Below are the calculated net spin moment per atom and density of states near the Fermi level of 12 crystals that contain vanadium. The calculations used PBE as implemented in Quantum ESPRESSO. Before these calculations, all structures were relaxed with PBEsol. The mean atomic mass depends only on the formula of a crystal and is therefore not part of the calculated results.

| crystal | structure | net moment per atom (μB) | mean atomic mass (u) | DOS within 0.2 eV of the Fermi level (states/eV per atom) |
|---|---|---|---|---|
| Zr2VMo2N5 | R3m | 0.06 | 49.5 | 0.52 |
| TiVFe2 | P4/mmm | 0.16 | 52.6 | 0.93 |
| HfVO4 | I-4m2 | 0.17 | 48.9 | 0.55 |
| Nb2VN3 | Immm | 0.17 | 46.5 | 0.57 |
| Ba2VSbO6 | Fm-3m | 0.20 | 54.3 | 0.55 |
| ZrHfVN3 | Imm2 | 0.22 | 60.4 | 0.43 |
| VNiAs2 | Pmn2_1 | 0.22 | 64.9 | 0.61 |
| TaVO4 | I-4m2 | 0.32 | 49.3 | 0.46 |
| Zr2VN | P6_3/mmc | 0.33 | 61.8 | 0.97 |
| NbVO4 | P-4m2 | 0.33 | 34.6 | 0.27 |
| VMnS2O2 | Pm | 0.58 | 33.7 | 0.49 |
| VCrAs2 | P-3m1 | 0.81 | 63.2 | 0.66 |

No clear connection between density of states near the Fermi level and net spin moment per atom can be seen among these crystals.